### Calculated transverse speed of sound, mean nearest-neighbour distance, shear modulus and longitudinal speed of sound of crystals that contain antimony

We list below the transverse speed of sound, mean nearest-neighbour distance, shear modulus and longitudinal speed of sound of 10 crystals that contain antimony. None of these numbers is measured: all come from SevenNet-l3i5 calculations run in SevenNet.

<table>
<tr><th>crystal</th><th>transverse speed of sound (km/s)</th><th>mean nearest-neighbour distance (Å)</th><th>shear modulus (GPa)</th><th>longitudinal speed of sound (km/s)</th></tr>
<tr><td>Li2BiSbO6 (R3)</td><td>1.89</td><td>2.057</td><td>21.11</td><td>4.03</td></tr>
<tr><td>Sr3LiSbO6 (R-3c)</td><td>3.01</td><td>2.174</td><td>45.76</td><td>5.43</td></tr>
<tr><td>AlGa4SbP4 (Cm)</td><td>2.97</td><td>2.405</td><td>36.02</td><td>5.32</td></tr>
<tr><td>Cd2Si2SbAs3 (C2)</td><td>1.88</td><td>2.489</td><td>17.41</td><td>3.88</td></tr>
<tr><td>Al3SbAs2 (Cm)</td><td>2.66</td><td>2.536</td><td>26.42</td><td>5.04</td></tr>
<tr><td>AlGa3Sb3P (P3m1)</td><td>2.07</td><td>2.560</td><td>20.49</td><td>3.86</td></tr>
<tr><td>AlIn2SbAs2 (Imm2)</td><td>2.04</td><td>2.635</td><td>20.43</td><td>3.96</td></tr>
<tr><td>In8Sb6AsP (Imm2)</td><td>1.67</td><td>2.755</td><td>14.82</td><td>3.39</td></tr>
<tr><td>GaIn3Sb4 (P-43m)</td><td>1.58</td><td>2.777</td><td>13.32</td><td>3.15</td></tr>
<tr><td>Y3Sb2As (Immm)</td><td>2.32</td><td>3.003</td><td>30.86</td><td>4.31</td></tr>
</table>

Of all the crystals in the table, Sr3LiSbO6 has the highest transverse speed of sound, 3.01 km/s, and GaIn3Sb4 the lowest, 1.58 km/s. In most of the table, the shear modulus grows with the transverse speed of sound, so that a higher transverse speed of sound tends to come with a higher shear modulus. One exception: Al3SbAs2 has a higher transverse speed of sound than Y3Sb2As (2.66 km/s against 2.32 km/s), while its shear modulus is lower (26.42 GPa against 30.86 GPa). If we take the 3 crystals that contain indium, their transverse speed of sound averages 1.76 km/s. For the rest of the table the average is 2.40 km/s.